Calculations with r2SCAN+D3(BJ) in VASP gave the mean nearest-neighbour distance, energy above the bulk and band gap for 9 sheets that contain sulfur, which are tabulated below.

<table>
<tr><th>crystal</th><th>form</th><th>mean nearest-neighbour distance (Å)</th><th>energy above the bulk (J/m²)</th><th>band gap (eV)</th></tr>
<tr><td>Ga4In2Se3S3</td><td>2 layers</td><td>2.407</td><td>0.27</td><td>1.93</td></tr>
<tr><td>GeSnSe3S</td><td>single layer</td><td>2.541</td><td>0.31</td><td>0.53</td></tr>
<tr><td>HfSnSe2S2</td><td>2 layers</td><td>2.597</td><td>0.31</td><td>0.17</td></tr>
<tr><td>ZrSnS4</td><td>2 layers</td><td>2.554</td><td>0.32</td><td>0.58</td></tr>
<tr><td>Zr3Se2S4</td><td>2 layers</td><td>2.589</td><td>0.34</td><td>1.18</td></tr>
<tr><td>Hf2TiS6</td><td>single layer</td><td>2.476</td><td>0.35</td><td>0.90</td></tr>
<tr><td>Nb2PdS6</td><td>single layer</td><td>2.400</td><td>0.44</td><td>0.00</td></tr>
<tr><td>ReW2S6</td><td>single layer</td><td>2.390</td><td>0.46</td><td>0.00</td></tr>
<tr><td>PdPtTeS</td><td>4 layers</td><td>2.467</td><td>0.78</td><td>0.00</td></tr>
</table>

The calculations placed PdPtTeS at the top of the range in energy above the bulk, with 0.78 J/m², and Ga4In2Se3S3 at the bottom, with 0.27 J/m². The energy above the bulk tended to fall as the band gap rose. The comparison of Hf2TiS6 with HfSnSe2S2 ran counter to this: a band gap of 0.90 eV against 0.17 eV came with an energy above the bulk of 0.35 J/m² against 0.31 J/m², so the energy above the bulk of Hf2TiS6 was higher. Zr3Se2S4 and GeSnSe3S formed a further exception: the band gap of Zr3Se2S4 was larger (1.18 eV against 0.53 eV), whereas its energy above the bulk was higher (0.34 J/m² against 0.31 J/m²). A mean energy above the bulk of 0.31 J/m² was found for the 4 crystals that contain selenium, and one of 0.47 J/m² for the rest.